**Computed formation energy and volume per atom for crystals that contain aluminium**

Runs in VASP 6.6.1 with PBE gave the formation energy and volume per atom of the 12 crystals that contain aluminium listed in the table.

| crystal | structure | formation energy (eV/atom) | volume per atom (Å³) |
|---|---|---|---|
| AlGaBi4Sb6 | Pm | 0.05 | 32.9 |
| Cr4Al13Ga4 | F-43m | −0.06 | 16.2 |
| CaCrAl9 | P6_3/mmc | −0.08 | 18.4 |
| Al2In6Sb5As3 | C2 | −0.18 | 32.2 |
| AlGa5Sb3P3 | P3m1 | −0.22 | 25.2 |
| Tm4Mn3Al16 | P4/mmm | −0.32 | 17.9 |
| AlGa6InAs8 | Pm | −0.34 | 24.4 |
| YMn4Al8 | I4/mmm | −0.35 | 15.1 |
| ScAl8Fe4 | I4/mmm | −0.42 | 14.2 |
| SmAlGe | I4_1md | −0.58 | 23.0 |
| Sc6Al16Ni7 | Fm-3m | −0.61 | 15.3 |
| PrAlO3 | R-3c | −3.26 | 10.8 |

The formation energy was highest for AlGaBi4Sb6 (0.05 eV/atom) and lowest for PrAlO3 (−3.26 eV/atom). A larger volume per atom tended to go with a higher formation energy in this table. Against this tendency, the formation energy of AlGa6InAs8 (−0.34 eV/atom) was lower than that of Cr4Al13Ga4 (−0.06 eV/atom), even though AlGa6InAs8 had the larger volume per atom (24.4 Å³ against 16.2 Å³).